Properties of crystals of three elements: minimum direct gaps

The following entries cover 18 crystals of three elements. Their minimum direct gaps are calculated values, obtained with PBE+D2 in Quantum ESPRESSO. All structures used here had first been relaxed with PBE. Mean atomic masses are derived from the formulae, not from the calculations.

| crystal | structure | mean atomic mass (u) | minimum direct gap (eV) |
|---|---|---|---|
| YAl2N3 | P-3m1 | 30.8 | 1.470 |
| ZrTiO4 | I-4m2 | 33.8 | 2.498 |
| Mg2Zn5O7 | R3m | 34.8 | 1.110 |
| AlInO3 | P6_3/mmc | 38.0 | 2.467 |
| Sc3InN4 | Pm-3m | 38.2 | 0.754 |
| Rb3TiF7 | P4/mbm | 39.8 | 3.136 |
| Al2AsP | P3m1 | 40.0 | 1.830 |
| In2Ge2O7 | C2/m | 44.3 | 1.777 |
| MgCdS2 | P3m1 | 50.2 | 1.915 |
| Sr2NF | R-3m | 52.1 | 1.571 |
| Sr2NCl | R-3m | 56.2 | 1.951 |
| YIn2N3 | P-3m1 | 60.1 | 0.783 |
| AlCuSe2 | I-42d | 62.1 | 0.806 |
| K4P3I3 | Cm | 63.0 | 1.942 |
| Sr2BrN | R-3m | 67.3 | 1.984 |
| Al4Sb3As | P3m1 | 68.5 | 0.237 |
| Rb5ICl4 | P4/mmm | 69.6 | 3.881 |
| Sr2IN | R-3m | 79.0 | 1.943 |

The minimum direct gap is largest for Rb5ICl4 and smallest for Al4Sb3As, the two values being 3.881 eV and 0.237 eV. Sorting the crystals by mean atomic mass leaves the minimum direct gap without any clear pattern.

Crystals that contain iodine, 3 in number, show a mean minimum direct gap of 2.589 eV, compared with 1.619 eV for the rest. AlInO3 and Sc3InN4 have almost the same mean atomic mass (38.0 u and 38.2 u), but their minimum direct gaps differ clearly: 2.467 eV against 0.754 eV.